### Point defects in crystals that contain selenium: distance to the site's neighbours, maximum gap near the Fermi level and change in volume per atom

The table lists the distance to the site's neighbours, maximum gap near the Fermi level and change in volume per atom of 11 point defects in crystals that contain selenium, calculated with PBE+D3(BJ) in GPAW.

```
crystal	crystal structure	defect	mean distance to neighbours (Å)	max. gap near the Fermi level (eV)	change in volume (%)
W4Se3S5	P3m1	Nb-doped, cell of 36 atoms	2.497	0.3	0.3
W2SeS3	P3m1	Cl-doped, cell of 24 atoms	2.498	0.6	-1.0
WTeSe	P6_3mc	Cl-doped, cell of 24 atoms	2.505	0.6	-0.9
W2Se3S	P3m1	8.33% Br	2.629	0.4	0.5
GaInSe2	P6_3mc	6.25% Br, −1.5% biaxial strain in the (0001) plane	2.666	0.5	0.3
GaSe	P6_3/mmc	Br-doped, +2.4% biaxial strain in the (0001) plane, cell of 32 atoms	2.678	0.3	-0.5
Al2Se2BrCl	Pmm2	6.25% Sb, −1.2% biaxial strain in the (001) plane	2.680	0.5	1.0
MoSeS	P-3m1	Sb-doped, cell of 24 atoms	2.752	0.4	0.6
GeSn4Se5S5	P3m1	6.67% Cl	2.781	0.2	0.8
Sn4Se3S5	P3m1	11.1% Br	2.890	0.5	0.5
ZrSe2	CdI2 type	I-doped, cell of 27 atoms	2.965	0.2	1.6
```

Where the change in volume per atom is larger, the distance to the site's neighbours is usually larger as well. The tendency does not hold for Al2Se2BrCl with 6.25% Sb and Sn4Se3S5 with 11.1% Br. The change in volume per atom of Al2Se2BrCl with 6.25% Sb is larger, 1.0 % against 0.5 %, but its distance to the site's neighbours, 2.680 Å, is smaller than that of Sn4Se3S5 with 11.1% Br, 2.890 Å. One more deviation occurs between Nb-doped W4Se3S5 and Cl-doped WTeSe. Despite the larger change in volume per atom of Nb-doped W4Se3S5 (0.3 %, compared with -0.9 % for Cl-doped WTeSe), its distance to the site's neighbours is smaller: 2.497 Å against 2.505 Å. For the 4 crystals that contain tungsten, the mean change in volume per atom is -0.3 %. For the remaining crystals it is 0.6 %. The largest change in volume per atom in the table belongs to I-doped ZrSe2, at 1.6 %. The smallest change in volume per atom belongs to Cl-doped W2SeS3, at -1.0 %.